The following data cover 17 crystals of two elements. For each, the table gives the c-axis phonon-limited resistivity at 300 K and minimum optical phonon frequency, calculated with PBEsol in the unnamed code.

| crystal | structure | c-axis phonon-limited resistivity at 300 K (μΩ cm) | min. optical phonon at Γ (cm⁻¹) |
|---|---|---|---|
| Ta2Ru | I4/mmm | 64.91 | 148.2 |
| Nb2C | CdI2 type | 33.55 | 155.1 |
| ZrP | P6_3/mmc | 32.98 | 109.5 |
| NiS | NiAs type | 28.34 | 93.8 |
| CuIr3 | P-6m2 | 20.28 | 77.1 |
| Al6Ru | R-3 | 19.04 | 141.6 |
| PdTe | NiAs type | 16.94 | 78.0 |
| CaPd5 | P6/mmm | 14.40 | 51.0 |
| ZrH2 | I4/mmm | 12.26 | 1069.0 |
| Ta3Mo2 | R-3m | 10.55 | 140.5 |
| TaB2 | I4_1/amd | 8.83 | 148.3 |
| Al5Pt | I4/mcm | 8.04 | 107.5 |
| AlAu5 | P-62m | 7.27 | 57.0 |
| HfN | NiAs type | 7.07 | 129.3 |
| NbMo2 | I4/mmm | 5.48 | 193.8 |
| Al2Cu | I4/mcm | 4.91 | 146.1 |
| Ag3Pt | P6_3/mmc | 2.25 | 67.4 |

Of the crystals listed, ZrH2 has the highest minimum optical phonon frequency, at 1069.0 cm⁻¹, and CaPd5 has the lowest minimum optical phonon frequency, at 51.0 cm⁻¹. Sorting the table by the c-axis phonon-limited resistivity at 300 K leaves the minimum optical phonon frequency without any clear pattern.